## Films that contain sulfur, calculated ionisation energy, mean nearest-neighbour distance and band gap

The table lists 7 films that contain sulfur with their ionisation energy, mean nearest-neighbour distance and band gap, calculated with PBE+D3(BJ) in SIESTA.

```
crystal            crystal structure                    film  ionisation energy (eV)  mean nearest-neighbour distance (Å)  band gap (eV)
In2CuPS2(100)                  I-4m2                   8.0 Å                    4.71                                 2.42            0.3
CdHgS2(11-20)                   P3m1                   4.2 Å                    6.03                                 2.50            2.2
BaS2(001)                       Cmcm                  15.0 Å                    3.56                                 2.49            0.7
CdS(10-10)                  wurtzite                   7.2 Å                    6.04                                 2.49            1.8
Cd2SeS(11-20)                   P3m1                   4.3 Å                    6.11                                 2.53            2.4
Zn2Cd2TeS3(11-20)                  –  8 Å, Te at the surface                    5.76                                 2.41            2.4
Li2SO4(100)                   P2_1/c                   8.1 Å                    7.24                                 1.63            6.0
```

As a rule, the ionisation energy rises with the band gap in this table. Zn2Cd2TeS3(11-20) and CdS(10-10) run against this. Zn2Cd2TeS3(11-20) has the larger band gap (2.4 eV against 1.8 eV), but its ionisation energy, 5.76 eV, is lower than the 6.04 eV of CdS(10-10). Of all entries, the ionisation energy is highest for Li2SO4(100), at 7.24 eV, and lowest for BaS2(001), at 3.56 eV.